The table below lists the mean nearest-neighbour distance and band gap of 9 crystals that contain calcium, calculated with LDA in SIESTA. Unlike the other columns, the mean atomic mass comes from the formula alone and not from the calculations.

```
crystal    structure  mean nearest-neighbour distance (Å)  mean atomic mass (u)  band gap (eV)
CaPt5         P6/mmm                                2.714                   169           0.00
CaAgAs      P6_3/mmc                                2.747                    74           0.00
CaZnCu4        P-6m2                                2.514                    60           0.00
Ca4SiBr4       P-43m                                2.865                    56           0.53
Ca2SeS         P-6m2                                2.778                    48           2.57
Ca4As2O       I4/mmm                                2.516                    47           1.08
CaTi2PbO6     P4/mmm                                2.070                    44           1.88
Ca2VBiO6        I4/m                                2.012                    44           0.72
CaMg3F8        Pm-3m                                2.153                    22           6.25
```

As a rule, though with some exceptions, the crystals with the larger band gaps have the lower mean atomic masses. Not every pair follows the pattern. For Ca2SeS and Ca2VBiO6, the band gaps are 2.57 eV and 0.72 eV, so Ca2SeS has the larger band gap, yet the mean atomic masses are 48 u and 44 u, and the mean atomic mass of Ca2SeS is the higher one.